Results for crystals that contain silver: shear modulus, volume per atom and transverse speed of sound

For 6 crystals that contain silver, the table lists shear modulus, volume per atom and transverse speed of sound. These are calculated values, obtained with vdW-DF-cx in SIESTA 5.4.2. I worked out the mean atomic mass from each formula, so it isn't a product of the calculations.

```
crystal            shear modulus (GPa)  volume per atom (Å³)  mean atomic mass (u)  transverse speed of sound (km/s)
LiYAgP2 (Pmmm)                   30.63                  17.2                 53.13                               2.4
ZnCuAgSnS4 (I-4)                 18.61                  21.5                 60.47                               2.0
AgAuPd2 (C2/m)                   51.76                  15.8                129.42                               2.0
AgGaS2 (P-4m2)                   17.12                  21.5                 60.43                               1.9
ZnAg2SnS4 (I-42m)                16.15                  23.0                 66.01                               1.8
GaAgTe2 (P-4m2)                  17.10                  30.7                108.20                               1.7
```

Of all the crystals here, AgAuPd2 has the highest shear modulus (51.76 GPa) and ZnAg2SnS4 the lowest (16.15 GPa). On the whole, crystals with a larger volume per atom have a lower shear modulus, though not without exceptions. The trend breaks down for GaAgTe2 and ZnAg2SnS4. Although GaAgTe2 has the larger volume per atom of the two (30.7 Å³ and 23.0 Å³), its shear modulus is higher than that of ZnAg2SnS4 (17.10 GPa and 16.15 GPa). The 3 crystals that contain sulfur have a mean shear modulus of 17.29 GPa, compared with 33.16 GPa for the rest.